Calculated elastic constant C12, formation energy, elastic constant C13 and basal-plane thermal expansion coefficient at 300 K of crystals of space group P3m1 that contain germanium

Included here are 8 crystals of space group P3m1 that contain germanium, each with its elastic constant C12, formation energy, elastic constant C13 and basal-plane thermal expansion coefficient at 300 K. The calculations were carried out in VASP at the PBEsol level.

```
crystal  C12 (GPa)  formation energy (eV/atom)  C13 (GPa)  basal-plane thermal expansion coefficient at 300 K (×10⁻⁶/K)
Si5Ge        50.39                       0.006      40.98                                                             3
Si2Ge        47.46                       0.012      37.34                                                             3
Si7Ge        52.81                       0.015      35.97                                                             2
CaGeBH       36.61                      -0.360      34.20                                                             8
Si3Ge        50.14                       0.015      33.48                                                             3
BaGaGeH      22.72                      -0.564      27.16                                                            11
BaAlGeH      29.78                      -0.576      25.76                                                             9
CaGaGeH      41.49                      -0.486      22.41                                                            11
```

Sorting the table by basal-plane thermal expansion coefficient at 300 K shows that the elastic constant C12 is mostly lower where the basal-plane thermal expansion coefficient at 300 K is larger, though not in every case. The trend does not hold for CaGaGeH and BaAlGeH. Although CaGaGeH has the larger basal-plane thermal expansion coefficient at 300 K of the two (11 ×10⁻⁶/K versus 9 ×10⁻⁶/K), its elastic constant C12 of 41.49 GPa is higher than that of BaAlGeH (29.78 GPa).